# Current results on effective hole mass and minimum direct gap for single layers that contain sulfur

Below are the effective hole mass and minimum direct gap for 8 single layers that contain sulfur. I obtained every value from LDA calculations run in SIESTA 5.4.2. The starting point was a set of structures relaxed earlier with r2SCAN+D3(BJ).

| crystal | hole mass (mₑ) | minimum direct gap (eV) |
|---|---|---|
| Sb4Se3S3 | 0.36 | 1.2 |
| Pt2Sn3S10 | 0.55 | 1.6 |
| Hf2Se3S | 0.18 | 0.7 |
| W4Se7S | 0.46 | 1.6 |
| PtSn2S6 | 0.50 | 1.9 |
| WMoSeS3 | 2.59 | 1.7 |
| SnSeS | 0.95 | 1.4 |
| ZrHfTiS6 | 0.20 | 1.0 |

I find the largest minimum direct gap for PtSn2S6, at 1.9 eV, and the smallest minimum direct gap for Hf2Se3S, at 0.7 eV. Broadly, a crystal with a larger minimum direct gap also has a larger effective hole mass in these results. The trend fails for PtSn2S6 and SnSeS. PtSn2S6 leads in minimum direct gap, 1.9 eV to 1.4 eV, and yet its effective hole mass of 0.50 mₑ is smaller than the 0.95 mₑ of SnSeS. For the 3 entries that contain tin, I get a mean minimum direct gap of 1.6 eV. The other crystals give a mean of 1.2 eV.